Outward shift of the neighbours and defect formation energy of titanium vacancies

The table below lists the outward shift of the neighbours and defect formation energy of 11 titanium vacancies. All values were calculated with MACE-MPA-0 in MACE 0.3.16.

<table>
<tr><th>crystal</th><th>crystal structure</th><th>defect</th><th>mean outward shift of neighbours (Å)</th><th>defect formation energy (eV)</th></tr>
<tr><td>ZrTiSi4</td><td>Amm2</td><td>Ti vacancy, cell of 29 atoms</td><td>-0.10</td><td>3.3</td></tr>
<tr><td>TiVIn3Cu3</td><td>P4mm</td><td>Ti vacancy, cell of 31 atoms</td><td>-0.06</td><td>0.9</td></tr>
<tr><td>Ti2NbCo8W</td><td>Pmm2</td><td>Ti vacancy (next to 12 Co, 2 Ti and 2 W), cell of 23 atoms</td><td>-0.04</td><td>3.5</td></tr>
<tr><td>ZrTiSi2</td><td>Pmc2_1</td><td>Ti vacancy, cell of 31 atoms</td><td>-0.02</td><td>3.2</td></tr>
<tr><td>HfTi4N5</td><td>I4/m</td><td>Ti vacancy, cell of 29 atoms</td><td>0.07</td><td>3.0</td></tr>
<tr><td>HfTi5N6</td><td>P2/m</td><td>Ti vacancy (site 3 of 3), cell of 23 atoms</td><td>0.07</td><td>3.3</td></tr>
<tr><td>ZrTiN2</td><td>R-3m</td><td>Ti vacancy, cell of 31 atoms</td><td>0.09</td><td>3.5</td></tr>
<tr><td>Hf3Ti3C2N4</td><td>Cm</td><td>Ti vacancy (next to 2 C and 4 N), cell of 35 atoms</td><td>0.10</td><td>4.2</td></tr>
<tr><td>Ti2SnC</td><td>P6_3/mmc</td><td>Ti vacancy, cell of 31 atoms</td><td>0.10</td><td>4.0</td></tr>
<tr><td>BaTiO3</td><td>cubic perovskite</td><td>Ti vacancy, cell of 34 atoms</td><td>0.21</td><td>12.9</td></tr>
<tr><td>Ti3NbO8</td><td>Pmm2</td><td>Ti vacancy (site 1 of 3), cell of 23 atoms</td><td>0.33</td><td>9.5</td></tr>
</table>

The crystal with the highest defect formation energy is the Ti vacancy in BaTiO3 (12.9 eV), and the one with the lowest defect formation energy is the Ti vacancy in TiVIn3Cu3 (0.9 eV). As a rule, crystals with a higher defect formation energy also have a larger outward shift of the neighbours, though the rule does not hold in every case. We can see an exception when we compare the Ti vacancy in ZrTiSi4 with the Ti vacancy in HfTi4N5. The Ti vacancy in ZrTiSi4 has the higher defect formation energy (3.3 eV against 3.0 eV), and yet its outward shift of the neighbours of -0.10 Å is smaller than the 0.07 Å of the Ti vacancy in HfTi4N5. We treat the defects as neutral, and we give their energies for an exchange of atoms with the pure elements.